The Poisson's ratio, lattice parameter c and minimum optical phonon frequency shown here for 10 crystals of space group I-42d that contain oxygen were not measured but calculated, with PBEsol as implemented in VASP.

| crystal | Poisson's ratio | c (Å) | min. optical phonon at Γ (cm⁻¹) |
|---|---|---|---|
| AgBO2 | 0.32 | 6.778 | 106 |
| Mg2GeO4 | 0.29 | 6.697 | 101 |
| SiO2 | 0.04 | 7.353 | 124 |
| MgCdO2 | 0.38 | 9.465 | 96 |
| CO2 | 0.17 | 5.945 | 342 |
| GeO2 | 0.24 | 7.498 | 140 |
| CuBO2 | 0.35 | 6.894 | 107 |
| Al2CO | 0.29 | 9.206 | 265 |
| NaBO2 | 0.25 | 6.400 | 164 |
| Cd2GeO4 | 0.39 | 6.879 | 59 |

A tendency was apparent for the Poisson's ratio to be lower in crystals whose minimum optical phonon frequency was higher. A comparison of Al2CO and SiO2 gave a contrary result: Al2CO had a higher minimum optical phonon frequency (265 cm⁻¹, against 124 cm⁻¹ for SiO2), but its Poisson's ratio was higher (0.29, against 0.04). In the series CO2 0.17, SiO2 0.04, GeO2 0.24, where a single element was replaced by the next one down its group, the Poisson's ratio did not change in one direction throughout.